Calculations with GFN1-xTB in tblite 0.8.0 give the density and mean nearest-neighbour distance shown here. The set holds 19 crystals of space group Cm. Unlike the other values, the mean atomic mass is not computed. It is read off the formula.

| crystal | mean atomic mass (u) | density (g/cm³) | mean nearest-neighbour distance (Å) |
|---|---|---|---|
| Al4GaSbP4 | 42 | 3.17 | 2.390 |
| Al4Ga3As6P | 57 | 4.21 | 2.418 |
| B4SbN3 | 26 | 4.15 | 1.567 |
| AlGa7As5P3 | 61 | 4.41 | 2.444 |
| AlGa3InAs3P2 | 64 | 4.56 | 2.427 |
| Si7Ge3Sn2 | 54 | 3.75 | 2.440 |
| In5SbAs4 | 100 | 5.64 | 2.652 |
| Al5InAs5P | 55 | 4.08 | 2.396 |
| GaInAsP | 73 | 4.95 | 2.460 |
| Be6TeSe5 | 48 | 4.49 | 2.240 |
| Si7Ge2Sn | 46 | 3.29 | 2.430 |
| AlGa4SbP4 | 55 | 3.94 | 2.435 |
| AlGa7SbP7 | 53 | 3.86 | 2.436 |
| Si4GeSnC6 | 31 | 4.45 | 1.929 |
| AlGa2In2P5 | 55 | 3.91 | 2.426 |
| SiSn | 73 | 4.55 | 2.486 |
| Si3Ge7 | 59 | 4.18 | 2.467 |
| Si7SnC8 | 26 | 3.71 | 1.930 |
| GaIn4As2P3 | 77 | 4.93 | 2.543 |

Crystals with a higher mean atomic mass mostly have a larger mean nearest-neighbour distance as well. The trend is not strict. Not every crystal fits. Al4Ga3As6P has a higher mean atomic mass than AlGa7SbP7 (57 u against 53 u), but a smaller mean nearest-neighbour distance (2.418 Å against 2.436 Å). In5SbAs4 has the largest mean nearest-neighbour distance in the table, at 2.652 Å. B4SbN3 has the smallest mean nearest-neighbour distance, at 1.567 Å.